# Computed maximum atomic spin moment and gap between filled and empty levels for point defects in crystals that contain nitrogen

This table covers 9 point defects in crystals that contain nitrogen. It shows the maximum atomic spin moment and gap between filled and empty levels of each. The values were computed with HSEsol, using the unnamed plane-wave code. A separate relaxation with PBE gave the crystal structures.

```
crystal,crystal structure,defect,max. spin moment of an atom (μB),gap between filled and empty levels (eV)
Al3Ga2InN6,P1,"Fe-doped, cell of 36 atoms",3.764,3.15
SiGeSnN4,Pm,"V-doped, cell of 28 atoms",0.727,2.09
Si3Ge3N8,Cc,"Sb-doped, cell of 28 atoms",0.147,0.99
GaInN2,R3m,"In vacancy, cell of 27 atoms",0.655,0.87
ScIn2N3,Cmc2_1,"In vacancy (site 1 of 2), cell of 23 atoms",0.707,0.83
Y2Sc3InN6,Pm,"N vacancy (site 6 of 6), cell of 35 atoms",0.065,0.31
GaIn3N4,P-43m,"In vacancy, cell of 31 atoms",0.549,0.21
Ge3N4,P6_3/m,"N vacancy (site 1 of 2), cell of 41 atoms",0.053,0.00
Si3Ge2SnN8,Pm,"Al-doped, cell of 42 atoms",0.228,0.00
```

The gap between filled and empty levels mostly grows with the maximum atomic spin moment. A few crystals may break this pattern. An exception: the In vacancy in ScIn2N3 has a maximum atomic spin moment of 0.707 μB, above the 0.147 μB of Sb-doped Si3Ge3N8. Its gap between filled and empty levels, 0.83 eV, is smaller than the 0.99 eV of Sb-doped Si3Ge3N8.

Another exception follows from Al-doped Si3Ge2SnN8 and the N vacancy in Y2Sc3InN6. For Al-doped Si3Ge2SnN8, the maximum atomic spin moment is 0.228 μB. For the N vacancy in Y2Sc3InN6, it is 0.065 μB. So Al-doped Si3Ge2SnN8 has the larger maximum atomic spin moment. The gap between filled and empty levels of Al-doped Si3Ge2SnN8, however, is smaller: 0.00 eV against 0.31 eV. Fe-doped Al3Ga2InN6 has the largest maximum atomic spin moment in the table, at 3.764 μB. The N vacancy in Ge3N4 has the smallest, at 0.053 μB.